Poisson's ratio, transverse speed of sound and volume per atom of crystals that contain sodium

Table lists 14 crystals that contain sodium with Poisson's ratio, transverse speed of sound and volume per atom, calculated with SevenNet-l3i5 in SevenNet.

```
crystal     structure  Poisson's ratio  transverse speed of sound (km/s)  volume per atom (Å³)
Na2SrCdSb2     Pmc2_1             0.35                              1.40                  30.1
Na6ZnAl2         C2/m             0.33                              1.97                  27.7
NaAgSe         P4/nmm             0.37                              1.46                  24.2
NaTaAs2          R-3m             0.33                              1.54                  21.4
NaAu7O4          C2/m             0.44                              0.81                  18.0
NaYZr2O6         Pmm2             0.42                              1.88                  15.4
KNaZn2F6        Fm-3m             0.30                              2.96                  13.7
Na2BeO2        I4/mmm             0.29                              3.21                  13.1
Na2TaNbO6          Pm             0.39                              2.52                  12.9
NaNb2AgO6          R3             0.39                              2.10                  12.7
Na3LiB4O8          P1             0.30                              3.10                  12.7
Na7LiO8          C2/m             0.31                              2.86                  12.3
Na2TaNbO6         R-3             0.32                              3.12                  12.3
NaLiTaNbO6         R3             0.27                              2.90                  11.9
```

- Crystals with a higher Poisson's ratio mostly have a lower transverse speed of sound.
- Na2TaNbO6 (Pm) and NaTaAs2 go against the trend. Poisson's ratio: 0.39 and 0.33. Transverse speed of sound: 2.52 km/s and 1.54 km/s, so the transverse speed of sound of Na2TaNbO6 (Pm) is higher.
- One more deviation concerns NaYZr2O6 and Na2SrCdSb2. Of the two, NaYZr2O6 has the higher Poisson's ratio, 0.42 to 0.35. Its transverse speed of sound (1.88 km/s) is nevertheless higher than that of Na2SrCdSb2 (1.40 km/s).
- The 3 crystals that contain lithium average 2.95 km/s in transverse speed of sound. The others average 2.09 km/s.
- Range of transverse speed of sound: from 0.81 km/s for NaAu7O4 to 3.21 km/s for Na2BeO2.